Computed minimum direct gaps across crystals that contain aluminium

We ran MS2 calculations in GPAW for 8 crystals that contain aluminium, and the table shows the resulting minimum direct gaps. The geometries going into these calculations come from a prior relaxation with PBEsol. No calculation was needed for the mean atomic mass, because it is set by the formula of each crystal.

| crystal | mean atomic mass (u) | minimum direct gap (eV) |
|---|---|---|
| ScAlInN3 (P3m1) | 38.13 | 2.64 |
| AlInO3 (R32) | 37.96 | 3.12 |
| Al2SbAs (P3m1) | 62.66 | 0.87 |
| AlSbN2 (Cm) | 44.19 | 1.51 |
| GaAlAs2 (Pmc2_1) | 61.64 | 1.46 |
| Al3InO6 (R3) | 29.18 | 4.12 |
| AlGa7Sb2P6 (Pm) | 59.03 | 0.47 |
| YAlN2 (P-4m2) | 35.98 | 2.56 |

Looking at mean atomic mass and minimum direct gap side by side, most crystals with a higher mean atomic mass show a smaller minimum direct gap. An example that goes the other way: the mean atomic mass of ScAlInN3 (38.13 u) is higher than that of YAlN2 (35.98 u), and still ScAlInN3 has a larger minimum direct gap, 2.64 eV compared with 2.56 eV. If you sort by minimum direct gap, Al3InO6 comes out on top with 4.12 eV, while AlGa7Sb2P6 sits at the bottom with 0.47 eV.